I calculated the minimum direct gap, ionisation energy and electron affinity of 18 films that contain aluminium with HSE06@PBE, using GPAW 26.7.0, and the values are collected in the table below. I should mention that the geometries were relaxed beforehand with PBE.

| crystal | crystal structure | film | minimum direct gap (eV) | ionisation energy (eV) | electron affinity (eV) |
|---|---|---|---|---|---|
| Al4SbAs3(010) | Cm | 8.3 Å | 2.0 | 5.6 | 3.9 |
| LiAlO2(11-20) | R-3m | 4.2 Å | 4.1 | 6.6 | 2.5 |
| AlGa2Sb2As(010) | – | 9 Å, As at the surface | 1.4 | 5.0 | 3.7 |
| Al2Ga2PN3(110) | Fmm2 | 11.9 Å | 1.8 | 5.1 | 3.4 |
| Al2SbAs(11-20) | R3m | 8.5 Å | 1.9 | 5.4 | 3.9 |
| Al2Ga3As3P2(100) | Imm2 | 6.0 Å | 1.3 | 5.7 | 4.7 |
| Al6SbAs4P(010) | Cm | 12.3 Å | 1.9 | 5.6 | 4.0 |
| AlAs(110) | zinc blende | 18.2 Å | 2.2 | 5.7 | 4.1 |
| AlSb(11-20) | wurtzite | 6.6 Å | 1.5 | 5.4 | 4.3 |
| Li3Al2GaO6(10-10) | P31m | 13.9 Å | 3.5 | 7.2 | 3.7 |
| Al2Ga2AsP3(010) | Cm | 9.8 Å | 2.5 | 5.9 | 3.7 |
| Al2InSbP2(010) | – | 12 Å, Sb at the surface | 1.4 | 4.8 | 3.9 |
| AlN(110) | zinc blende | 7.8 Å | 4.0 | 6.4 | 2.9 |
| Al2SeS(100) | Pmn2_1 | 5.6 Å | 1.8 | 5.4 | 4.1 |
| GaAl3N4(010) | Cm | 7.9 Å | 3.6 | 6.6 | 3.0 |
| AlGa4As5(010) | Cm | 8.2 Å | 1.8 | 5.4 | 3.7 |
| AlGaTeO6(100) | P-42_1m | 4.6 Å | 3.6 | 9.4 | 5.9 |
| AlGaSbAs(010) | Cm | 6.3 Å | 1.2 | 5.4 | 4.3 |

I get the highest ionisation energy for AlGaTeO6(100) (9.4 eV) and the lowest ionisation energy for Al2InSbP2(010) (4.8 eV). There is a loose tendency for crystals with a larger minimum direct gap to have a higher ionisation energy too. One case that goes against this is Al2SbAs(11-20) and Al2Ga3As3P2(100): Al2SbAs(11-20) has the larger minimum direct gap of the two (1.9 eV against 1.3 eV), yet its ionisation energy of 5.4 eV is lower than the 5.7 eV of Al2Ga3As3P2(100). The 3 crystals that contain oxygen have a mean ionisation energy of 7.7 eV. For the others it is 5.6 eV.